# Calculated elastic constant C12 and transverse speed of sound for crystals of space group P4/mbm

For this exercise we calculated the elastic constant C12 and transverse speed of sound of 10 crystals of space group P4/mbm with PET-MAD-S 1.6, using UPET, and collected the results in the table.

```
crystal   C12 (GPa)  transverse speed of sound (km/s)
KCaI3         16.19                              1.49
Zr2TiSi2      60.83                              4.05
Na3SiH7       25.10                              3.00
LaB2C2       151.29                              4.24
KAsTe2        12.61                              1.37
Th3Al2        37.35                              1.53
YB2C2        212.72                              4.92
Cs2IF          7.71                              1.23
La2Pd2Bi      43.07                              1.65
TiNb2Si2      86.45                              4.25
```

The transverse speed of sound is highest for YB2C2, at 4.92 km/s, and lowest for Cs2IF, at 1.23 km/s. In most cases, the crystal with the higher elastic constant C12 also has the higher transverse speed of sound. Compare LaB2C2 with TiNb2Si2. Although LaB2C2 has the higher elastic constant C12 of the two (151.29 GPa against 86.45 GPa), its transverse speed of sound of 4.24 km/s is lower than the 4.25 km/s of TiNb2Si2.